# Worked example: shear modulus and Debye temperature for crystals that contain beryllium

We consider 7 crystals that contain beryllium. For each of them, shear modulus and Debye temperature were calculated with GFN1-xTB, using tblite 0.8.0.

```
crystal,shear modulus (GPa),elastic Debye temperature (K)
Be4CdTe5 (I-4m2),40.73,313.54
Be6Te5Se (Cm),59.53,407.70
Be4Te3Se (P-4m2),59.63,413.56
Be6TeSe5 (Cm),66.38,484.11
BeSe (zinc blende),69.38,512.99
BeSe (wurtzite),69.37,513.18
BeSe (rock salt),86.49,559.58
```

For BeSe (rock salt) the shear modulus is 86.49 GPa, the highest value in the table. For Be4CdTe5 it is 40.73 GPa, the lowest value. Compare any two crystals in the table. In most cases, the one with the higher shear modulus also has the higher Debye temperature.

BeSe (zinc blende) and BeSe (wurtzite) run against this tendency. Although BeSe (zinc blende) has the higher shear modulus (69.38 GPa, compared with 69.37 GPa for BeSe (wurtzite)), its Debye temperature of 512.99 K is lower than the 513.18 K of BeSe (wurtzite). Split the table into two groups. The 4 crystals that contain tellurium have a mean shear modulus of 56.57 GPa. The others have a mean of 75.08 GPa.